We calculated the lattice parameter a and density for 10 crystals of space group P-3m1 that contain nitrogen using r2SCAN in GPAW, and the results are gathered in the table. The mean atomic mass column is derived from the formula and is not a computed property.

| crystal | a (Å) | mean atomic mass (u) | density (g/cm³) |
|---|---|---|---|
| ScInBN3 | 3.7022 | 35.43 | 4.63 |
| Zr6C5N | 3.3191 | 51.78 | 6.67 |
| ZrNb2N3 | 3.1586 | 53.18 | 7.96 |
| Hf2VN3 | 3.1576 | 74.99 | 11.56 |
| HfRuN2 | 3.1276 | 76.89 | 11.50 |
| Ti3CN2 | 3.0205 | 30.60 | 5.22 |
| Ti4Nb2CN | 2.9799 | 50.41 | 5.91 |
| Ti4W2CN | 2.9278 | 73.15 | 9.11 |
| TiMoN2 | 2.8611 | 42.96 | 7.27 |
| CrMoN2 | 2.7864 | 43.99 | 8.09 |

The density spans a range from 4.63 g/cm³ for ScInBN3 up to 11.56 g/cm³ for Hf2VN3, which mark the lowest and highest values in the set. There is a general tendency for a higher mean atomic mass to go with a higher density. Do not expect it to hold for every pair.

Compare Zr6C5N with CrMoN2. The mean atomic mass is 51.78 u for Zr6C5N and 43.99 u for CrMoN2, so Zr6C5N has the higher mean atomic mass. Even so, its density is lower: 6.67 g/cm³ against 8.09 g/cm³. The volume per atom of Zr6C5N is 12.90 Å³, that of CrMoN2 only 9.03 Å³. This is why Zr6C5N ends up less dense although its atoms are heavier, since density is mass per atom over volume per atom.

Not every crystal here has been made, and these calculations cannot tell which ones can be. Some exist only on paper.